A survey of volume per atom, band gap and effective hole mass in crystals of space group P1

For 6 crystals of space group P1, we collect here the volume per atom, band gap and effective hole mass as calculated with r2SCAN using GPAW 26.7.0.

```
crystal       volume per atom (Å³)  band gap (eV)  hole mass (mₑ)
Al2CuAgTe4                   29.14           0.38            0.31
ZrZnCu2Se3S                  22.24           1.09            0.68
Be2SiGeAs2P2                 18.25           0.94            0.27
Ge2SnS2O4                    17.80           2.24            2.45
Si11GeN16                    10.66           5.01            1.40
Si5C7                         9.30           1.11            0.35
```

Broadly, crystals with a larger effective hole mass also tend to have a larger band gap. Not every crystal follows this pattern. Compare Al2CuAgTe4 and Be2SiGeAs2P2, whose effective hole mass values are 0.31 mₑ and 0.27 mₑ, respectively. Although the effective hole mass of Al2CuAgTe4 is larger, its band gap (0.38 eV) is smaller than that of Be2SiGeAs2P2 (0.94 eV). Taken as a group, the 3 crystals that contain germanium show a mean band gap of 2.73 eV. For the remaining crystals the mean is 0.86 eV.